The table below lists the maximum atomic spin moment and maximum gap near the Fermi level of 13 point defects in crystals that contain nitrogen, all calculated at the r2SCAN level with VASP 6.6.1. All structures had been relaxed beforehand at the PBEsol level.

\begin{tabular}{lrrrr}
\hline
crystal & crystal structure & defect & max. spin moment of an atom (μB) & max. gap near the Fermi level (eV) \\
\hline
Si3N4 & P31c & N vacancy (site 2 of 4), cell of 27 atoms & 0.112 & 2.59 \\
Ge3N4 & I-43d & B-doped, cell of 28 atoms & 0.084 & 2.36 \\
Al2Ga3N5 & Cm & Ga vacancy (site 1 of 3), cell of 29 atoms & 0.489 & 1.75 \\
Al5InN6 & Cm & Al vacancy (site 3 of 5), cell of 23 atoms & 0.517 & 1.45 \\
GaAlN2 & P3m1 & C-doped, cell of 36 atoms & 0.260 & 3.00 \\
TiGeN2O & Cm & 8.33\% C & 0.345 & 1.34 \\
AlN & R3m & Pb-doped, +2.25\% biaxial strain in the (111) plane, cell of 32 atoms & 0.162 & 2.30 \\
Zr3N4 & I-43d & Zr vacancy, cell of 27 atoms & 0.410 & 1.74 \\
KLiSnN2 & P-4m2 & Ga-doped, cell of 30 atoms & 0.135 & 0.77 \\
Sc2Al3GaN6 & Cm & Sc vacancy (site 1 of 2), cell of 35 atoms & 0.536 & 1.97 \\
Si2GeN4 & P2\_1/m & O-doped, cell of 28 atoms & 0.344 & 2.02 \\
YIn2N3 & P-3m1 & Y vacancy, cell of 23 atoms & 0.256 & 0.88 \\
YAl4GaN6 & Cm & N vacancy (site 1 of 6), cell of 35 atoms & 0.168 & 0.95 \\
\hline
\end{tabular}

The maximum gap near the Fermi level ranges from 0.77 eV for Ga-doped KLiSnN2 to 3.00 eV for C-doped GaAlN2. As far as these crystals are concerned, the maximum atomic spin moment and the maximum gap near the Fermi level seem to vary independently.